# Mean nearest-neighbour distance, heat capacity at 300 K and longitudinal speed of sound of crystals that contain aluminium

For 9 crystals that contain aluminium, the table reports the mean nearest-neighbour distance, heat capacity at 300 K and longitudinal speed of sound. These are calculated values: UPET was used with PET-OMAD-S throughout.

```
crystal      structure  mean nearest-neighbour distance (Å)  isobaric heat capacity at 300 K (J/(K·mol of atoms))  longitudinal speed of sound (km/s)
AlN          rock salt                                 2.02                                                 16.37                              11.554
AlGa2Cu3O6        C2/m                                 1.87                                                 19.11                               6.481
Al4AsP3          P-4m2                                 2.38                                                 21.13                               7.000
ZrAl3       Cu3Au type                                 2.88                                                 23.06                               6.391
AlNiCu            P3m1                                 2.45                                                 23.25                               5.712
LiAlAu2        Heusler                                 2.69                                                 23.66                               3.561
Al2Cu             Cmcm                                 2.66                                                 24.07                               5.557
TiAlPd2        Heusler                                 2.68                                                 24.25                               5.098
Sc2AlIn5        I4/mmm                                 3.10                                                 24.92                               4.072
```

The mean nearest-neighbour distance ranges from 1.87 Å for AlGa2Cu3O6 to 3.10 Å for Sc2AlIn5. The heat capacity at 300 K and the mean nearest-neighbour distance tend to go together in this table: a higher heat capacity at 300 K usually comes with a larger mean nearest-neighbour distance. Not every pair follows the trend. Al2Cu, whose heat capacity at 300 K is higher than that of ZrAl3 (24.07 J/(K·mol of atoms) versus 23.06 J/(K·mol of atoms)), has a mean nearest-neighbour distance of 2.66 Å, which is smaller than the 2.88 Å found for ZrAl3.